**Computed density and lattice parameter a, crystals of space group I4/mcm that contain oxygen**

For 8 crystals of space group I4/mcm that contain oxygen, the density and lattice parameter a below were calculated with CHGNet 0.3.0 in the chgnet package. Unlike the other columns, the mean atomic mass comes from the formula, not from the calculations.

```
crystal  density (g/cm³)  mean atomic mass (u)  a (Å)
RuPbO3             9.368                    71  5.586
PbTiO3             8.028                    61  5.600
EuTiO3             6.806                    50  5.524
SrRuO3             6.266                    47  5.569
SrZrO3             5.238                    45  5.835
SrTiO3             4.971                    37  5.571
MgZrO3             4.254                    33  5.626
CaTiO3             3.920                    27  5.419
```

The lattice parameter a ranges from 5.419 Å for CaTiO3 to 5.835 Å for SrZrO3. Sorting by mean atomic mass does not sort the crystals by lattice parameter a in any clear way. Averaged over the 4 crystals that contain titanium, the lattice parameter a is 5.528 Å, against 5.654 Å for the others.